### Table of elastic constant C44, Poisson's ratio and minimum direct gap for crystals that contain silicon

I ran PBE+D3(BJ) calculations in the unnamed plane-wave code for 6 crystals that contain silicon. The table gives their elastic constant C44, Poisson's ratio and minimum direct gap.

| crystal | C44 (GPa) | Poisson's ratio | minimum direct gap (eV) |
|---|---|---|---|
| SiSnS4 (P-4m2) | 12 | 0.2685 | 1.462 |
| SiGeS4 (P-4m2) | 12 | 0.2558 | 1.727 |
| SiSeS (P3m1) | 12 | 0.2131 | 1.450 |
| SiPbS4 (P-4m2) | 11 | 0.2828 | 0.669 |
| Mg2SiSnO6 (R3) | 81 | 0.2566 | 3.638 |
| TiSiS4 (P-4m2) | 10 | 0.2653 | 1.185 |

Crystals with a higher elastic constant C44 mostly have a larger minimum direct gap as well. It is a tendency, not a strict rule. SiPbS4 and TiSiS4 go against this. SiPbS4 has the higher elastic constant C44, 11 GPa against 10 GPa. Yet its minimum direct gap is smaller, 0.669 eV against 1.185 eV.